### Table of change in volume per atom and distance to the site's neighbours for point defects in crystals that contain zinc

The table below contains 8 point defects in crystals that contain zinc, together with their change in volume per atom and distance to the site's neighbours as calculated in the unnamed code with PBEsol.

| crystal | crystal structure | defect | change in volume (%) | mean distance to neighbours (Å) |
|---|---|---|---|---|
| ZnTe | wurtzite | 5.56% Fe | -0.23 | 2.5817 |
| ZnAg2SiS4 | Pc | Cu-doped, cell of 32 atoms | -0.88 | 2.2648 |
| CaZnO2 | P3m1 | Ag-doped, cell of 48 atoms | -0.48 | 2.2183 |
| Zn5Cd2Se2S5 | R3m | 25% Sb | 1.23 | 2.6655 |
| Mg2ZnSe2S | Cmc2_1 | Sb-doped, cell of 48 atoms | 1.07 | 2.7283 |
| Mg3Zn3SeS5 | P3m1 | Sb-doped, cell of 48 atoms | 2.51 | 2.7044 |
| Cu2ZnSnSe4 | I-4 | Li-doped, cell of 32 atoms | 0.65 | 2.4683 |
| ZnCuS2 | P3m1 | Sb-doped, +2% biaxial strain in the (0001) plane, cell of 36 atoms | 1.02 | 2.4794 |

- The distance to the site's neighbours ranges from 2.2183 Å for Ag-doped CaZnO2 to 2.7283 Å for Sb-doped Mg2ZnSe2S.
- As a general tendency, the change in volume per atom is larger where the distance to the site's neighbours is larger.
- The tendency does not hold for every pair. For ZnTe with 5.56% Fe, the distance to the site's neighbours is larger than for Li-doped Cu2ZnSnSe4 (2.5817 Å and 2.4683 Å), but the change in volume per atom is smaller (-0.23 % and 0.65 %).